### Table of density of states near the Fermi level and Fermi velocity for crystals of three elements

This table holds calculated density of states near the Fermi level and Fermi velocity for 11 crystals of three elements. I ran the calculations in VASP 6.6.1 at the PBE+D3(BJ) level. No calculation was needed for the mean atomic mass, since the formula fixes it.

\begin{tabular}{lrrr}
\hline
crystal & DOS within 0.2 eV of the Fermi level (states/eV per atom) & mean Fermi velocity (×10⁵ m/s) & mean atomic mass (u) \\
\hline
Hg2PCl (R3m) & 0.16 & 3.67 & 116.9 \\
MgSiN2 (P-6m2) & 0.62 & 2.05 & 20.1 \\
SiSnSb2 (R3m) & 0.18 & 4.03 & 97.6 \\
CuSiN2 (P-6m2) & 0.26 & 5.68 & 29.9 \\
ZnCuO2 (P3m1) & 0.69 & 2.08 & 40.2 \\
ZnAlCd (P4mm) & 0.28 & 10.44 & 68.3 \\
AlInO2 (P4/mmm) & 0.24 & 3.27 & 43.4 \\
Cu2PI (P3m1) & 0.63 & 4.51 & 71.2 \\
AuBiS2 (P3m1) & 0.26 & 4.92 & 117.5 \\
GaSbAs2 (P-4m2) & 0.48 & 5.57 & 85.3 \\
NbSbF (R3m) & 0.43 & 5.00 & 77.9 \\
\hline
\end{tabular}

Of the crystals listed, ZnAlCd has the highest Fermi velocity (10.44 ×10⁵ m/s) and MgSiN2 the lowest Fermi velocity (2.05 ×10⁵ m/s). In these data the mean atomic mass shows no clear dependence on the Fermi velocity. With a Fermi velocity of 4.92 ×10⁵ m/s for AuBiS2 and 5.00 ×10⁵ m/s for NbSbF, the two are close in Fermi velocity. Their mean atomic mass, however, is 117.5 u and 77.9 u.